The table below lists the volume per atom, formation energy and band gap of 7 crystals of space group C2 that contain germanium, as calculated with r2SCAN in VASP 6.6.1.

| crystal | volume per atom (Å³) | formation energy (eV/atom) | band gap (eV) |
|---|---|---|---|
| Ti4AlSi4Ge3 | 14.978 | -0.43 | 0.000 |
| Ti2WMoSi4Ge4 | 14.624 | -0.26 | 0.000 |
| TiVSi2Ge2 | 14.169 | -0.33 | 0.000 |
| V2Mo8Si3Ge3 | 14.317 | -0.33 | 0.000 |
| Ti2WSi5Ge | 14.005 | -0.41 | 0.000 |
| GeSnO4 | 18.799 | -1.59 | 3.170 |
| SiGe2SnO8 | 15.102 | -2.01 | 3.596 |

For most pairs of crystals in the table, the one with the larger band gap also has the larger volume per atom. SiGe2SnO8 and GeSnO4 illustrate that the relation is not strict: SiGe2SnO8 has the larger band gap of the two (3.596 eV against 3.170 eV), yet the smaller volume per atom (15.102 Å³ against 18.799 Å³).

The volume per atom ranges from 14.005 Å³ for Ti2WSi5Ge to 18.799 Å³ for GeSnO4. The 4 crystals that contain titanium have a mean volume per atom of 14.444 Å³, against 16.073 Å³ for the remaining entries.